Computed minimum direct gap and electron affinity of selected single layers

The minimum direct gap and electron affinity shown for the following 8 single layers were obtained by calculation, with HSE06@PBE as the method and GPAW as the code. The crystal structures had been relaxed with PBE before these calculations.

| crystal | minimum direct gap (eV) | electron affinity (eV) |
|---|---|---|
| Y2S3 | 4.02 | 4.18 |
| CdH2O2 | 3.90 | 1.98 |
| Y2Se3 | 3.51 | 4.20 |
| Y2Te3 | 2.75 | 4.25 |
| SnBrN | 2.30 | 4.85 |
| ZrSe2 | 2.18 | 4.69 |
| As2S3 | 1.92 | 4.31 |
| GeBiSbSe4 | 1.38 | 4.62 |

In most cases, a crystal whose electron affinity is larger has a smaller minimum direct gap. For SnBrN and As2S3, the relation is reversed. The electron affinity of SnBrN is larger (4.85 eV against 4.31 eV), but its minimum direct gap is larger (2.30 eV against 1.92 eV). Compare Y2S3 (electron affinity 4.18 eV, minimum direct gap 4.02 eV) with Y2Te3 (electron affinity 4.25 eV, minimum direct gap 2.75 eV): the first property is nearly equal, the second is not. The largest electron affinity in the table belongs to SnBrN, at 4.85 eV, and the smallest to CdH2O2, at 1.98 eV.